### Calculated elastic constant C11, volume per atom and elastic constant C44 for crystals of space group I4/mmm

Calculated elastic constant C11, volume per atom and elastic constant C44 for 8 crystals of space group I4/mmm. Method PBEsol, program VASP 6.6.1.

| crystal | C11 (GPa) | volume per atom (Å³) | C44 (GPa) |
|---|---|---|---|
| Pb3SeS2 | 99 | 26.619 | 18.48 |
| SrLi2Ga2 | 82 | 21.353 | 13.58 |
| K2CaH4 | 47 | 19.063 | 12.96 |
| Mg3Pb2As2O2 | 138 | 18.250 | 42.38 |
| NiIr2Si6 | 238 | 14.506 | 63.22 |
| Zr2TiN3 | 489 | 11.105 | 130.34 |
| Sc4AlN5 | 438 | 10.711 | 175.58 |
| TiNb2N3 | 542 | 10.128 | 112.57 |

- Of all entries, Pb3SeS2 has the largest volume per atom and TiNb2N3 the smallest (26.619 Å³ and 10.128 Å³).
- Where the elastic constant C11 is higher, the volume per atom is mostly smaller.
- Exception: Pb3SeS2 has the higher elastic constant C11 (99 GPa vs 47 GPa for K2CaH4), but its volume per atom is larger (26.619 Å³ vs 19.063 Å³).
- Mean volume per atom: 10.648 Å³ for the 3 crystals that contain nitrogen, 19.958 Å³ for the others.